We calculated the outward shift of the neighbours, maximum gap near the Fermi level and defect formation energy of 9 point defects in crystals that contain tin with PBEsol, using the unnamed plane-wave code, and collect the results here.

```
crystal,crystal structure,defect,mean outward shift of neighbours (Å),max. gap near the Fermi level (eV),defect formation energy (eV)
HfSn3O8,C222,"Sn vacancy (site 2 of 2), cell of 35 atoms",0.17,2.16,12.33
Hf2SiSnO8,I-4m2,"Sn vacancy, cell of 47 atoms",-0.04,2.51,10.08
Ba4Zr3SnO12,P4/mmm,"O vacancy (site 2 of 5), cell of 39 atoms",0.03,2.35,6.54
Si6GeSnO16,C2,"O vacancy (site 2 of 8), cell of 23 atoms",-0.35,3.59,5.01
Si4SnC5,R3m,"C-on-Si antisite (site 2 of 4), cell of 30 atoms",-0.22,0.35,4.17
SnPbB2O6,R-3,"Pb-on-Sn antisite, cell of 40 atoms",0.09,2.03,2.74
SiGe4SnN8,R3m,"N vacancy (next to 3 Ge and 1 Sn), cell of 27 atoms",-0.03,0.29,1.59
Sn3N4,P31c,"N vacancy (site 3 of 4), cell of 27 atoms",-0.11,0.95,1.22
GeSnO4,Cmmm,"Ge-on-Sn antisite, cell of 24 atoms",-0.10,0.69,0.11
```

The defect formation energy and the maximum gap near the Fermi level tend to move in the same direction here, so crystals with a higher defect formation energy generally have a larger maximum gap near the Fermi level. The trend does not hold for the Sn vacancy in HfSn3O8 and the O vacancy in Si6GeSnO16. With 12.33 eV against 5.01 eV, the Sn vacancy in HfSn3O8 has the higher defect formation energy, and still its maximum gap near the Fermi level, at 2.16 eV, is smaller than that of the O vacancy in Si6GeSnO16, at 3.59 eV. Comparing the C-on-Si antisite in Si4SnC5 with the N vacancy in Sn3N4 gives a further exception. The defect formation energy is higher for the C-on-Si antisite in Si4SnC5 (4.17 eV against 1.22 eV), but the maximum gap near the Fermi level of the C-on-Si antisite in Si4SnC5 is smaller (0.35 eV against 0.95 eV). The mean maximum gap near the Fermi level is 2.22 eV for the 6 crystals that contain oxygen and 0.53 eV for all others. Of all the crystals listed, the O vacancy in Si6GeSnO16 has the largest maximum gap near the Fermi level (3.59 eV) and the N vacancy in SiGe4SnN8 the smallest (0.29 eV).

Defects are taken as neutral, and atoms removed or added are exchanged with the pure elements.